A computational survey of maximum atomic spin moment, formation energy and degree of spin polarisation near the Fermi level in crystals of space group P4mm

The table below summarises the maximum atomic spin moment, formation energy and degree of spin polarisation near the Fermi level of 17 crystals of space group P4mm. All values were obtained from PBEsol calculations performed in VASP.

```
crystal      max. spin moment of an atom (μB)  formation energy (eV/atom)  degree of spin polarisation (%)
Mn3In2Re3C2                              2.23                       0.228                                1
Fe2Co3Au3                                2.90                       0.115                               59
MnFe2Ni5Pt2                              3.21                      -0.019                               37
Na2Mn2BiAs                               3.44                      -0.053                               20
MnCoPdPt                                 3.63                      -0.057                               59
Co3Ni3Pt2                                1.76                      -0.068                               58
MnCoNi3Pt3                               3.38                      -0.085                               49
Cd2Co3Ni3N2                              1.07                      -0.119                               27
Ti2CoCu                                  0.62                      -0.143                               24
LuFeBC                                   1.43                      -0.243                               53
MnAlCoNi                                 3.13                      -0.319                               32
Na2Mn2AsP                                1.57                      -0.372                               15
TiFeNiPt                                 2.52                      -0.399                               63
CrCoBi2O6                                2.51                      -1.345                               78
MnBiO3                                   3.46                      -1.462                               28
BaYCuRuO5                                0.27                      -2.012                                0
BaYFeCuO5                                3.46                      -2.192                               11
```

- Mn3In2Re3C2 shows the highest formation energy of the set (0.228 eV/atom). At the other end lies BaYFeCuO5, with -2.192 eV/atom.
- Within this set, the formation energy shows no evident dependence on the degree of spin polarisation near the Fermi level.
- Averaged over the 4 crystals that contain oxygen, the formation energy is -1.753 eV/atom. For the other crystals the mean is -0.118 eV/atom.